The table lists the density, shear modulus, formation energy and Debye temperature of 18 crystals of space group Pmma, all calculated with PBEsol in VASP 6.6.1.

| crystal | density (g/cm³) | shear modulus (GPa) | formation energy (eV/atom) | elastic Debye temperature (K) |
|---|---|---|---|---|
| PtRe | 21.68 | 148.68 | -0.0781 | 357.1 |
| IrW | 21.17 | 205.02 | -0.3172 | 420.1 |
| TaPt | 19.58 | 120.66 | -0.6474 | 328.2 |
| IrMo | 16.46 | 193.84 | -0.3526 | 465.4 |
| PtMo | 16.24 | 157.07 | -0.3610 | 419.5 |
| RuW | 16.24 | 102.58 | 0.0737 | 344.9 |
| NbPt | 15.07 | 121.53 | -0.6720 | 375.6 |
| VPt | 14.83 | 131.87 | -0.5844 | 413.1 |
| CdAu | 14.08 | 22.36 | -0.1799 | 161.5 |
| FeNi2Pt | 12.78 | 101.35 | -0.1299 | 409.9 |
| TaVB4 | 9.02 | 228.81 | -0.7266 | 813.0 |
| HfWO5 | 8.40 | 85.09 | -2.7224 | 457.2 |
| ZnCdSnO4 | 6.64 | 50.16 | -1.4920 | 392.3 |
| Sr2SiGeO6 | 5.94 | 140.68 | -2.6270 | 733.9 |
| ScInN2 | 5.60 | 58.70 | -0.9016 | 449.6 |
| GeSn | 5.55 | 26.63 | 0.0606 | 237.9 |
| MgCd | 5.55 | 22.15 | -0.1260 | 243.3 |
| SrCa | 2.29 | 8.43 | 0.0151 | 176.8 |

In general, the shear modulus is higher where the Debye temperature is higher, though not in every case. HfWO5 and PtRe go against the tendency. With 457.2 K against 357.1 K, the Debye temperature of HfWO5 is higher, while its shear modulus, 85.09 GPa, is lower than that of PtRe, 148.68 GPa.